Calculated maximum atomic spin moments of crystals that contain chromium

The table below lists the maximum atomic spin moments of 15 crystals that contain chromium, as calculated with r2SCAN in VASP. The geometries entering the workflow had already been relaxed using PBE+U, not the method of the property calculations. The mean atomic mass is taken from the chemical formula and does not depend on the calculations.

| crystal | max. spin moment of an atom (μB) | mean atomic mass (u) |
|---|---|---|
| CrCuSbO4 (Imma) | 2.8 | 43 |
| Mg2Zr2Cr2O9 (P-3c1) | 2.9 | 32 |
| Ba3CrRhO6 (R-3c) | 2.9 | 60 |
| Cr2SiO5 (Cmc2_1) | 2.9 | 27 |
| Mg2VCr2O8 (Cmce) | 1.9 | 26 |
| Na2Li2CrO4 (Cmcm) | 1.9 | 20 |
| LiCrPd2O4 (Pmmn) | 2.9 | 42 |
| SrCrNiO4 (Pmmn) | 2.6 | 37 |
| Cs2CrAgF6 (P-3m1) | 2.9 | 54 |
| CrCuGeO4 (P6_222) | 3.2 | 36 |
| Ba2V2CrO9 (P2_1) | 1.1 | 41 |
| Sr2CaCr6O12 (P-6) | 2.9 | 34 |
| BaMnCrO4 (Pmn2_1) | 3.7 | 44 |
| Sr5Cr2SbO10 (I4/mmm) | 2.4 | 46 |
| Sr4CrReO8 (P4/mmm) | 2.5 | 51 |

No clear connection between the maximum atomic spin moment and the mean atomic mass can be seen in these results.